**Values of minimum direct gap and volume per atom in crystals with the rock-salt structure**

The table lists the minimum direct gap and volume per atom of 12 crystals with the rock-salt structure. All values come from calculations with MS2 in VASP.

| crystal | minimum direct gap (eV) | volume per atom (Å³) |
|---|---|---|
| CaO | 4.42 | 13.98 |
| YN | 0.80 | 14.56 |
| KF | 6.55 | 19.08 |
| CdS | 2.19 | 20.21 |
| NaCl | 6.00 | 21.43 |
| RbF | 6.20 | 22.66 |
| CaSe | 3.45 | 26.28 |
| YbTe | 2.50 | 30.63 |
| BaSe | 2.50 | 36.33 |
| RbCl | 5.56 | 36.39 |
| SrTe | 2.80 | 37.54 |
| RbBr | 4.94 | 41.79 |

The volume per atom and the minimum direct gap show no clear relation in this table.